**Calculated minimum direct gaps for crystals of four elements**

The 9 crystals of four elements in the table come with their minimum direct gaps. These are PBE+D3(BJ) results from Quantum ESPRESSO. The crystal structures were relaxed beforehand with PBEsol. The mean atomic mass follows directly from each formula.

\begin{tabular}{lrrr}
\hline
crystal & structure & mean atomic mass (u) & minimum direct gap (eV) \\
\hline
Zn3CdSeS3 & P3m1 & 60 & 1.401 \\
Li6HS2I & C2 & 23 & 3.776 \\
AlGaIn2O6 & Cm & 42 & 1.619 \\
Cd2HgSe2S & Imm2 & 103 & 0.154 \\
AlGaIn2S6 & P-6m2 & 52 & 0.443 \\
RbNaLi2O2 & Pmn2\_1 & 26 & 1.701 \\
Al2GaInO6 & Cm & 33 & 2.884 \\
Ca6SbPN2 & P4/mmm & 42 & 0.538 \\
Cd4TeSeS2 & Cm & 90 & 0.476 \\
\hline
\end{tabular}

The minimum direct gap ranges from 0.154 eV for Cd2HgSe2S to 3.776 eV for Li6HS2I. On the whole, the mean atomic mass is lower in crystals whose minimum direct gap is larger. Compare Zn3CdSeS3 (minimum direct gap 1.401 eV, mean atomic mass 60 u) with AlGaIn2S6 (minimum direct gap 0.443 eV, mean atomic mass 52 u). Here the crystal with the larger minimum direct gap has the higher mean atomic mass.